## Lattice parameter a, lattice parameter b and band gap of crystals of space group Pmc2_1 that contain antimony

This section reports calculated values of the lattice parameter a, lattice parameter b and band gap for 7 crystals of space group Pmc2_1 that contain antimony. All calculations were carried out in the unnamed code at the r2SCAN level.

\begin{tabular}{lrrr}
\hline
crystal & a (Å) & b (Å) & band gap (eV) \\
\hline
GaInSbN & 3.9789 & 6.895 & 0.0 \\
Ga2SbP & 4.0772 & 7.068 & 0.5 \\
Ga2SbAs & 4.1627 & 7.197 & 0.3 \\
GaInSbAs & 4.2855 & 7.489 & 0.0 \\
BaNa2CdSb2 & 4.9099 & 9.093 & 0.4 \\
Na2SrCdSb2 & 4.7915 & 9.136 & 0.6 \\
K2SrCdSb2 & 4.9696 & 9.902 & 0.7 \\
\hline
\end{tabular}

As a rule, though not without exceptions, a larger lattice parameter b is accompanied by a larger lattice parameter a. The trend does not hold for all pairs. The lattice parameter b of Na2SrCdSb2 is larger than that of BaNa2CdSb2 (9.136 Å against 9.093 Å), but its lattice parameter a is smaller (4.7915 Å against 4.9099 Å).

Of all crystals listed, K2SrCdSb2 shows the largest lattice parameter a (4.9696 Å). At the other end of the range stands GaInSbN, with 3.9789 Å. Averaged over the 3 crystals that contain cadmium, the lattice parameter a is 4.8903 Å. The average for the other crystals is 4.1261 Å.

Whether all of these crystals can actually be made is not addressed by calculations of this kind. Several exist only on paper.